Below, 12 single layers with their minimum direct gap and effective electron mass, each value calculated at the PBEsol level in VASP.

```
crystal     minimum direct gap (eV)  electron mass (mₑ)
In4TeSe2S                     1.289                 0.2
PH6CF                         4.495                 0.9
Mo3Se2S4                      1.737                 0.5
InBi2SbSe6                    1.152                 0.2
AlGaO3                        2.254                 0.4
CdBr2                         3.303                 0.4
Ga3P2N                        1.233                 0.1
Ga3H2N3                       1.417                 0.5
CaHCl                         3.756                 0.6
Al2GaIn3S6                    2.146                 0.5
Ge2Bi2Se5                     0.722                 0.1
GePH6F                        4.543                 0.5
```

Minimum direct gap ranges from 0.722 eV for Ge2Bi2Se5 to 4.543 eV for GePH6F. Crystals with a larger minimum direct gap tend to have a larger effective electron mass as well, though not without exceptions. Compare AlGaO3 with Ga3H2N3: minimum direct gap 2.254 eV against 1.417 eV, so AlGaO3 has the larger minimum direct gap. Its effective electron mass, 0.4 mₑ, is still smaller than the 0.5 mₑ of Ga3H2N3. A further exception is CdBr2 against Mo3Se2S4. CdBr2 has 3.303 eV for minimum direct gap and Mo3Se2S4 has 1.737 eV, so CdBr2 has the larger minimum direct gap, while the effective electron mass of CdBr2 (0.4 mₑ) is smaller than that of Mo3Se2S4 (0.5 mₑ). 4 of the crystals contain hydrogen. Their mean minimum direct gap is 3.553 eV, compared with 1.730 eV for the rest.